## Comparison of formation energy, mean nearest-neighbour distance and density of states near the Fermi level across crystals of space group P2/m

For 7 crystals of space group P2/m, the formation energy, mean nearest-neighbour distance and density of states near the Fermi level were calculated with rev-vdW-DF2, using VASP, and the results are collected in the following table.

| crystal | formation energy (eV/atom) | mean nearest-neighbour distance (Å) | DOS within 0.2 eV of the Fermi level (states/eV per atom) |
|---|---|---|---|
| WSnTe4 | 0.009 | 2.774 | 0.5 |
| PtMoTe4 | -0.118 | 2.716 | 0.7 |
| ReSnSe4 | -0.181 | 2.556 | 0.7 |
| NbCrTe4 | -0.257 | 2.722 | 0.5 |
| WSnSe4 | -0.283 | 2.580 | 0.4 |
| NbReTe2Se2 | -0.298 | 2.627 | 0.4 |
| WSnS4 | -0.538 | 2.446 | 0.3 |

The formation energy ranges from -0.538 eV/atom for WSnS4 to 0.009 eV/atom for WSnTe4. As a rule, though not without exceptions, the formation energy is higher for those crystals whose density of states near the Fermi level is higher.

An exception to this is found in ReSnSe4 and WSnTe4. The density of states near the Fermi level of ReSnSe4 is higher (0.7 states/eV per atom against 0.5 states/eV per atom), yet its formation energy is lower, at -0.181 eV/atom compared with 0.009 eV/atom. Along WSnS4 -0.538 eV/atom, WSnSe4 -0.283 eV/atom, WSnTe4 0.009 eV/atom, where one element moves down its group while the rest is kept fixed, the formation energy increases steadily. A mean formation energy of -0.166 eV/atom is obtained for the 4 crystals that contain tellurium, and one of -0.334 eV/atom for the rest.